The minimum direct gaps in this table come from r2SCAN calculations in VASP and cover 9 crystals that contain strontium. Before these calculations, the structures had been relaxed with PBEsol. The mean atomic mass is not a calculated result. It follows from the formula.

```
crystal    structure  minimum direct gap (eV)  mean atomic mass (u)
SrZrO3          Pnma                     4.33                  45.4
Sr2SnPbO6       P4mm                     1.03                  59.7
Sr2ZrTiO6      Fm-3m                     2.94                  41.0
Sr4PtO6         R-3c                     2.64                  58.3
Sr2HfPbO6       Pmm2                     1.84                  65.7
SrZnF4        P4/mmm                     4.97                  38.2
Sr2ZnWO6      P2_1/c                     3.57                  52.0
Sr2SbCl         P3m1                     1.58                  83.1
Sr2ScNbO6       Amm2                     2.04                  40.9
```

The largest minimum direct gap in the table belongs to SrZnF4 (4.97 eV), the smallest to Sr2SnPbO6 (1.03 eV). Sorting by mean atomic mass puts the crystals roughly, but not exactly, in order of falling minimum direct gap. Sr2ZnWO6 does not fit the trend. Compared with Sr2ScNbO6, its mean atomic mass is higher (52.0 u against 40.9 u), while its minimum direct gap is larger (3.57 eV against 2.04 eV).